### Results for crystals that contain scandium: bulk modulus, Poisson's ratio and density

The values in this table were calculated, not taken from elsewhere: bulk modulus, Poisson's ratio and density for 8 crystals that contain scandium, from PET-OMAD-S+D3(BJ) runs in UPET.

| crystal | bulk modulus (GPa) | Poisson's ratio | density (g/cm³) |
|---|---|---|---|
| ScAl3N4 (Pm-3m) | 232 | 0.163 | 4.21 |
| ScAlN2 (P4/mmm) | 223 | 0.164 | 4.29 |
| Sc3AlN4 (Pm-3m) | 221 | 0.185 | 4.39 |
| ScGa2In3N6 (C2/m) | 208 | 0.286 | 7.66 |
| ScN (rock salt) | 205 | 0.167 | 4.52 |
| YScAlN3 (P3m1) | 202 | 0.235 | 5.13 |
| YSc3InN5 (Cm) | 192 | 0.226 | 5.77 |
| ScSbTe2Se (P2_1/m) | 41 | 0.254 | 6.16 |

There was a general tendency for a higher density to go with a higher Poisson's ratio. One exception was ScN: its density was higher than that of Sc3AlN4 (4.52 g/cm³ against 4.39 g/cm³), yet its Poisson's ratio was lower (0.167 against 0.185).